### Computed band gap and volume per atom of crystals of space group R-3

This table gives the band gap and volume per atom of 10 crystals of space group R-3. The values are results of calculations with r2SCAN+rVV10 in the unnamed code.

| crystal | band gap (eV) | volume per atom (Å³) |
|---|---|---|
| ScGaO3 | 4.92 | 10.6 |
| ZnSiO3 | 4.77 | 8.9 |
| HfZnO3 | 4.60 | 11.4 |
| Mg3TeO6 | 4.00 | 10.9 |
| Mg6TeSeO12 | 3.48 | 10.6 |
| ZnGeO3 | 3.22 | 9.8 |
| ZnSnO3 | 2.20 | 11.3 |
| Ag2ReCl6 | 1.33 | 22.5 |
| Cu2ReCl6 | 0.83 | 21.2 |
| ZnPbO3 | 0.35 | 12.1 |

- The band gap and the volume per atom tend to move in opposite directions. Where the band gap is larger, the volume per atom is mostly smaller.
- Compare HfZnO3 and ZnGeO3. The band gap of HfZnO3 is larger, at 4.60 eV against 3.22 eV. Yet its volume per atom is larger: 11.4 Å³ against 9.8 Å³.
- A single element changes in the series ZnSiO3 4.77 eV, ZnGeO3 3.22 eV, ZnSnO3 2.20 eV, ZnPbO3 0.35 eV, each time to the one below it. The band gap goes down each time.
- The band gap reaches its maximum for ScGaO3 and its minimum for ZnPbO3. The two values are 4.92 eV and 0.35 eV.